Computed band gaps of crystals of space group R-3

The table below lists the band gaps of 6 crystals of space group R-3, calculated with WC in Elk. The geometries are taken from an earlier relaxation carried out with r2SCAN. The mean atomic mass needs no calculation of this kind, since it is fixed by the formula of each crystal.

| crystal | mean atomic mass (u) | band gap (eV) |
|---|---|---|
| AlInO3 | 37.96 | 2.59 |
| ScInO3 | 41.55 | 3.17 |
| MgSiSe3 | 57.86 | 0.76 |
| MgHfSe3 | 87.94 | 1.21 |
| TlMo6Se8 | 94.12 | 0.00 |
| TlMo6Te8 | 120.06 | 0.00 |

Sorting the table by mean atomic mass shows the band gap changing in the opposite direction in most cases, if not in all. Compare ScInO3 with AlInO3. The former has the higher mean atomic mass, 41.55 u against 37.96 u, but its band gap is larger, 3.17 eV against 2.59 eV. Taking only the 3 crystals that contain selenium, the band gap averages 0.66 eV, whereas the others average 1.92 eV.